## Table of basal-plane phonon-limited electron mobility at 300 K and lattice parameter c for crystals of space group I4/mmm

Calculations with r2SCAN in VASP gave the basal-plane phonon-limited electron mobility at 300 K and lattice parameter c of 7 crystals of space group I4/mmm, which are listed in the table. Mobilities combine HSE06 bands (VASP) with GGA electron–phonon couplings (Quantum ESPRESSO).

| crystal | basal-plane phonon-limited electron mobility at 300 K (cm²/(V s)) | c (Å) |
|---|---|---|
| InO | 480.27 | 9.51 |
| Ti2N2O | 449.67 | 9.95 |
| Hf2N2O | 272.28 | 10.82 |
| Zr2N2O | 282.97 | 11.06 |
| BaMg2P2 | 98.46 | 13.42 |
| BaMg2As2 | 119.30 | 13.79 |
| BaMg2Sb2 | 110.28 | 14.82 |

InO came out with the highest basal-plane phonon-limited electron mobility at 300 K (480.27 cm²/(V s)), while BaMg2P2 had the lowest (98.46 cm²/(V s)). In most pairs of crystals, the one with the higher basal-plane phonon-limited electron mobility at 300 K had the smaller lattice parameter c. Zr2N2O and Hf2N2O did not fit this. The basal-plane phonon-limited electron mobility at 300 K of Zr2N2O was higher (282.97 cm²/(V s) against 272.28 cm²/(V s)), but its lattice parameter c, 11.06 Å, was larger than the 10.82 Å of Hf2N2O. For the series Ti2N2O 449.67 cm²/(V s), Zr2N2O 282.97 cm²/(V s), Hf2N2O 272.28 cm²/(V s), where one element was replaced by the next heavier one in its group each time, the basal-plane phonon-limited electron mobility at 300 K fell throughout. The 4 crystals that contain oxygen averaged 371.30 cm²/(V s) in basal-plane phonon-limited electron mobility at 300 K, while all other crystals averaged 109.35 cm²/(V s).